A table of crystals of space group Pc with their Young's moduli

We consider 12 crystals of space group Pc. Their Young's moduli, given in the table, are results of PET-OMAD-S calculations carried out in UPET. Unlike the other columns, the mean atomic mass is not calculated but obtained from the formula of each crystal.

```
crystal         Young's modulus (GPa)  mean atomic mass (u)
Hg2BiSbAs2                         24                146.96
MgCdSeS                            41                 61.94
AlGaIn2Sb2As2                      65                 89.96
Cd2Sn2AsP3                         69                 78.76
CdSe2C2                            75                 58.87
AlGaSbAs                           79                 73.35
Al3Ga3Sb2As2P2                     85                 62.12
HfTiS4                             97                 59.10
SrCaZnWO6                         153                 47.29
Zn2SiSnN4                         200                 41.70
Ta2AsP                            255                116.95
TaNbP2                            258                 83.95
```

For these crystals, knowing the Young's modulus tells us little about the mean atomic mass. For the 4 crystals that contain antimony, the mean Young's modulus amounts to 63 GPa, compared with 144 GPa for the remainder of the table. The highest Young's modulus in the table belongs to TaNbP2 (258 GPa), the lowest to Hg2BiSbAs2 (24 GPa).

It should be borne in mind that calculations of this kind do not show whether all of these crystals can be made. Some of them exist only on paper.